We calculated the formation energies of 8 crystals of four elements with rev-vdW-DF2, using CP2K 2026.2, and collect the results here. Unlike the other columns, the mean atomic mass is taken from the formula rather than calculated.

| crystal | mean atomic mass (u) | formation energy (eV/atom) |
|---|---|---|
| TiAlGeN (P-6m2) | 40.37 | -0.5122 |
| Al3InSb3N (R3m) | 71.88 | -0.1405 |
| Mo4TeSe3S4 (Pm) | 73.05 | -0.7931 |
| Cd3HgTe2S2 (P3m1) | 107.14 | -0.4512 |
| ZrHf2Te2Se4 (C2/m) | 113.25 | -1.2284 |
| HfMoTe2Se2 (P-6m2) | 114.60 | -0.6951 |
| HfPtTe2S2 (Pm) | 115.48 | -0.8500 |
| Y2Pt2SbAs (R3m) | 127.44 | -1.1391 |

Of all the crystals listed, Al3InSb3N has the highest formation energy (-0.1405 eV/atom) and ZrHf2Te2Se4 the lowest (-1.2284 eV/atom). Crystals with a higher mean atomic mass mostly have a lower formation energy, though the trend is not strict. Compare HfPtTe2S2 and ZrHf2Te2Se4. The mean atomic mass is higher for HfPtTe2S2 (115.48 u against 113.25 u), but the formation energy of HfPtTe2S2 is higher (-0.8500 eV/atom against -1.2284 eV/atom), contrary to the trend. Crystals that contain hafnium, 3 in this table, average -0.9245 eV/atom in formation energy, while the others average -0.6072 eV/atom. For Al3InSb3N and Mo4TeSe3S4, the mean atomic mass hardly differs (71.88 u against 73.05 u), whereas the formation energy does (-0.1405 eV/atom against -0.7931 eV/atom).